**Computed electron affinity and band gap of films that contain indium**

We run VASP with rev-vdW-DF2 on 8 films that contain indium and report their calculated electron affinity and band gap in the table. A relaxation with PBE precedes these calculations and fixes the structures.

\begin{tabular}{lrrrr}
\hline
crystal & crystal structure & film & electron affinity (eV) & band gap (eV) \\
\hline
AlIn2AsP2(11-20) & P3m1 & 4.2 Å & 3.817 & 1.830 \\
LiInTe2(110) & I-42d & 6.9 Å & 4.059 & 1.563 \\
In2SbAs(100) & Pmn2\_1 & 4.5 Å & 3.962 & 1.136 \\
In2O3(0001) & R-3c & 4.9 Å & 4.777 & 1.090 \\
InAs(11-20) & wurtzite & 8.7 Å & 4.353 & 0.892 \\
InN(10-10) & wurtzite & 6.2 Å & 4.862 & 0.583 \\
In2CS(11-20) & R3m & 7.7 Å & 4.637 & 0.507 \\
Sc2InN3(001) & Immm & 19.4 Å & 3.571 & 0.463 \\
\hline
\end{tabular}

Across the table, the electron affinity gives no clear guide to the band gap. The electron affinity ranges from 3.571 eV for Sc2InN3(001) to 4.862 eV for InN(10-10).